For 14 point defects in crystals that contain germanium, the defect formation energy and maximum shift of a host atom were calculated with PBE, using CP2K 2026.2. The results are collected in the following table.

| crystal | crystal structure | defect | defect formation energy (eV) | max. shift of a host atom (Å) |
|---|---|---|---|---|
| Si3Ge2Sn2C3 | P3m1 | Si-on-Ge antisite (3-fold site), cell of 30 atoms | -0.2 | 0.04 |
| SiGe2Sn | R3m | Ge-on-Si antisite (site 2 of 2), cell of 32 atoms | -0.2 | 0.04 |
| SiGe | Cm | Ge-on-Si antisite (site 1 of 5), cell of 30 atoms | 0.0 | 0.05 |
| GeSn3O8 | P2/m | Ge-on-Sn antisite (site 1 of 2), cell of 24 atoms | 0.2 | 0.13 |
| Ti4Si3Ge | Fmmm | Ti vacancy (site 2 of 2), cell of 31 atoms | 1.7 | 0.13 |
| TiTa2Si4Ge2 | C2 | Ta vacancy, cell of 26 atoms | 3.4 | 0.16 |
| Si2Ge3SnN8 | Imm2 | Sn-on-Si antisite, cell of 28 atoms | 4.1 | 0.23 |
| GeTe | R3m | Ge-on-Te antisite, cell of 32 atoms | 1.9 | 0.26 |
| Si2Ge | C2/m | Si vacancy (site 2 of 4), cell of 35 atoms | 2.5 | 0.29 |
| Si3Ge7 | R3m | Si vacancy (site 3 of 3), cell of 29 atoms | 2.5 | 0.41 |
| Si6GeSn | R3m | Ge vacancy, cell of 31 atoms | 2.3 | 1.24 |
| Si14GeSn | Amm2 | Si vacancy (site 1 of 7), cell of 31 atoms | 2.5 | 1.25 |
| Si7Ge8Sn | Pm | Ge vacancy (site 5 of 8), cell of 31 atoms | 2.3 | 2.19 |
| Si2Ge3Sn | P3m1 | Sn interstitial, cell of 25 atoms | 3.3 | 2.24 |

The maximum shift of a host atom and the defect formation energy went largely together: a larger maximum shift of a host atom usually came with a higher defect formation energy. This did not hold for the Ge vacancy in Si7Ge8Sn and the Sn-on-Si antisite in Si2Ge3SnN8. The maximum shift of a host atom of the Ge vacancy in Si7Ge8Sn was larger (2.19 Å against 0.23 Å), while its defect formation energy was lower (2.3 eV against 4.1 eV).

The defects were neutral, and their energies referred to atoms exchanged with the pure elements.